## Results for crystals of space group P31m that contain nitrogen: lattice parameter c and longitudinal speed of sound

We calculate the lattice parameter c and longitudinal speed of sound of 7 crystals of space group P31m that contain nitrogen with r2SCAN, using VASP 6.6.1, and collect the values in the table below.

| crystal | c (Å) | longitudinal speed of sound (km/s) |
|---|---|---|
| AlIn2Si3C3N3 | 5.3206 | 8.464 |
| Al2InSi3C3N3 | 5.1592 | 9.717 |
| AlIn5N6 | 5.6005 | 6.064 |
| Ga6As5N | 6.3394 | 5.305 |
| Al6AsN5 | 5.1882 | 9.401 |
| In6AsN5 | 5.9359 | 5.238 |
| Al6As5N | 6.2891 | 6.426 |

On the whole, the longitudinal speed of sound falls as the lattice parameter c rises, with some exceptions. An exception is Ga6As5N: its lattice parameter c of 6.3394 Å is larger than that of In6AsN5 (5.9359 Å), while its longitudinal speed of sound of 5.305 km/s is higher than that of In6AsN5 (5.238 km/s). Al2InSi3C3N3 has the highest longitudinal speed of sound in the table, 9.717 km/s, and In6AsN5 has the lowest, 5.238 km/s.